Elastic constant C44, density, elastic constant C33 and bulk modulus of crystals that contain titanium

The table below lists the elastic constant C44, density, elastic constant C33 and bulk modulus of 10 crystals that contain titanium, all calculated with PET-MAD-S 1.6 in UPET.

```
crystal     structure  C44 (GPa)  density (g/cm³)  C33 (GPa)  bulk modulus (GPa)
Ti2W3CN4         P3m1      166.7             11.8      652.3              274.11
ZrHf2TiN4       I-4m2       96.2             10.1      511.8              225.58
TiAl6W         P4/mmm      100.9              5.4      277.0              121.65
TiAlAgRu        I-4m2       68.6              7.8      228.6              159.75
ZrTiPd2Sn2      P-4m2       60.6              7.9      180.3              118.93
TiAl4Cu        I4/mmm       52.9              3.3      151.7               75.08
Hf2TiSi3        P-3m1      104.5              7.6      145.8              125.68
Li8TiO6        P6_3cm       70.3              2.3      144.2               81.49
RbTi2PC          P4mm        6.0              3.2       66.5               48.30
TiAg4Se4        I-42m        7.5              5.9       50.9               43.65
```

- Most of the time, the crystals whose bulk modulus is higher are also the ones whose elastic constant C44 is higher.
- One case that goes against this is ZrHf2TiN4 compared with Hf2TiSi3. With a bulk modulus of 225.58 GPa against 125.68 GPa, ZrHf2TiN4 has the higher bulk modulus, but its elastic constant C44 of 96.2 GPa is lower than the 104.5 GPa of Hf2TiSi3.
- The elastic constant C44 ranges from 6.0 GPa for RbTi2PC up to 166.7 GPa for Ti2W3CN4.